# Films with (001) faces that contain germanium, calculated mean nearest-neighbour distance and surface energy

For 13 films with (001) faces that contain germanium we calculated the mean nearest-neighbour distance and surface energy with MACE-MPA-0 in MACE 0.3.16. The values are set out in the following table.

```
crystal        crystal structure    film  mean nearest-neighbour distance (Å)  surface energy (J/m²)
SiGeN2O(001)                P2_1  14.4 Å                                 1.71                    1.4
Al4GeO8(001)                C2/m   7.6 Å                                 1.80                    1.1
GeSnO4(001)              P-42_1m  18.3 Å                                 1.94                    2.1
CoNiSiGe(001)             P2_1/m  11.7 Å                                 2.31                    1.4
FeGe(001)                  P2_13   4.7 Å                                 2.36                    1.2
NiGe(001)                   Pnma  11.7 Å                                 2.37                    1.2
CrMoSiGe(001)               P2_1  14.5 Å                                 2.45                    2.5
RhGe(001)                   Pnma   6.5 Å                                 2.46                    1.4
PtGe(001)                   Pnma   9.3 Å                                 2.53                    0.9
W3Si5Ge(001)                  C2  19.9 Å                                 2.55                    1.8
TiSiGe(001)                 P2/c   6.5 Å                                 2.59                    1.5
HfGe2(001)                  Cmcm   7.5 Å                                 2.65                    1.4
Ta2NbGe6(001)               C222  20.4 Å                                 2.69                    1.5
```

The highest surface energy belongs to CrMoSiGe(001) (2.5 J/m²) and the lowest to PtGe(001) (0.9 J/m²). The mean nearest-neighbour distance and the surface energy do not appear to be related in any consistent way here.